Surface energy, mean nearest-neighbour distance and work function across a set of films with (11-20) faces

For 8 films with (11-20) faces, we collect here the surface energy, mean nearest-neighbour distance and work function as calculated with PBEsol using VASP.

| crystal | crystal structure | film | surface energy (J/m²) | mean nearest-neighbour distance (Å) | work function (eV) |
|---|---|---|---|---|---|
| BaPtSb(11-20) | P-6m2 | 6.8 Å | 0.86 | 2.8673 | 3.4 |
| ZrTi2(11-20) | P-6m2 | 9.4 Å | 1.99 | 2.7395 | 4.3 |
| HfSe(11-20) | WC type | 8.7 Å | 1.71 | 2.6501 | 3.6 |
| La2Ni2I(11-20) | P-6m2 | 4.1 Å | 0.99 | 2.6412 | 3.1 |
| GdZnSi(11-20) | P-6m2 | 6.1 Å | 1.57 | 2.5752 | 4.0 |
| IrRu(11-20) | R-3m | 6.7 Å | 3.39 | 2.5700 | 4.6 |
| CuAg(11-20) | R-3m | 4.1 Å | 1.36 | 2.5619 | 4.4 |
| Al4CuRu(11-20) | R-3m | 6.1 Å | 1.54 | 2.4591 | 4.4 |

Of all entries, BaPtSb(11-20) shows the largest mean nearest-neighbour distance, 2.8673 Å, and Al4CuRu(11-20) the smallest, 2.4591 Å. Looking down the table, the crystals with a larger mean nearest-neighbour distance mostly show a smaller work function. Still, there are departures from the trend, such as ZrTi2(11-20) and La2Ni2I(11-20). Here ZrTi2(11-20) has the larger mean nearest-neighbour distance, at 2.7395 Å against 2.6412 Å, while its work function is larger, at 4.3 eV against 3.1 eV.